Table of maximum zone-centre phonon frequencies without LO shift for crystals that contain tellurium

For 10 crystals that contain tellurium, the table gives the maximum zone-centre phonon frequencies without LO shift as calculated with PET-OMAD-S. The calculations were run in UPET. Unlike the other columns, the mean atomic mass needs no calculation, since it is fixed by the formula alone.

\begin{tabular}{lrrr}
\hline
crystal & structure & mean atomic mass (u) & max. phonon at Γ, no LO shift (cm⁻¹) \\
\hline
Au2SnPbTe4 & I-4 & 153.8 & 154.5 \\
Mg2Zn2Te3S & Cm & 74.3 & 340.1 \\
AlInTe2 & I4/mcm & 99.3 & 325.0 \\
Zn3Hg2TeS4 & R3m & 85.3 & 329.1 \\
MgHgTe2 & P6\_3mc & 120.0 & 257.0 \\
HgPbTe2 & P6\_3mc & 165.7 & 137.3 \\
Cd3HgTe4 & P3m1 & 131.0 & 155.2 \\
Mg5CdTe3S3 & P3m1 & 59.4 & 366.1 \\
Hg6Te2SeS3 & P3m1 & 136.2 & 261.8 \\
Bi2Sb2Te3S3 & Cm & 114.0 & 237.8 \\
\hline
\end{tabular}

Across most of the table, the crystals with a higher mean atomic mass are the ones with a lower maximum zone-centre phonon frequency without LO shift. Bi2Sb2Te3S3 and Hg6Te2SeS3 are one counterexample. The mean atomic mass of Hg6Te2SeS3 (136.2 u) is higher than that of Bi2Sb2Te3S3 (114.0 u), but the maximum zone-centre phonon frequency without LO shift of Hg6Te2SeS3 (261.8 cm⁻¹) is higher than that of Bi2Sb2Te3S3 (237.8 cm⁻¹). The 5 crystals that contain sulfur have a mean maximum zone-centre phonon frequency without LO shift of 307.0 cm⁻¹, against 205.8 cm⁻¹ for the rest.